For this exercise we computed the maximum atomic spin moment and mean nearest-neighbour distance of 9 crystals of space group Pm that contain oxygen with PBEsol, using the unnamed plane-wave code, and collected the results in the following table. The mean atomic mass is included for comparison. It follows from the formula rather than from any calculation.

| crystal | mean atomic mass (u) | max. spin moment of an atom (μB) | mean nearest-neighbour distance (Å) |
|---|---|---|---|
| BaSrVSbO6 | 49.4 | 0.40 | 1.988 |
| MgZnCdCuO4 | 41.2 | 0.57 | 1.982 |
| Mg3CoO4 | 24.5 | 2.20 | 1.960 |
| GdY3Al4O12 | 36.2 | 6.86 | 1.972 |
| Ba2VBiO6 | 63.1 | 0.30 | 2.043 |
| Nb2VWO8 | 45.7 | 1.21 | 1.969 |
| Mg2ZnNiO4 | 29.6 | 1.49 | 1.950 |
| Ti2VWO8 | 38.2 | 1.19 | 1.921 |
| Mg2ZnCuO4 | 30.2 | 0.55 | 1.933 |

If you plot the mean atomic mass against the maximum atomic spin moment, most points follow a falling trend, so a larger maximum atomic spin moment usually means a lower mean atomic mass. You can see an exception in Nb2VWO8 and Mg2ZnCuO4: Nb2VWO8 has the larger maximum atomic spin moment of the two, 1.21 μB compared with 0.55 μB, and still its mean atomic mass (45.7 u) is higher than that of Mg2ZnCuO4 (30.2 u). As for the maximum atomic spin moment, the two ends of the range are marked by GdY3Al4O12 with 6.86 μB and by Ba2VBiO6 with 0.30 μB.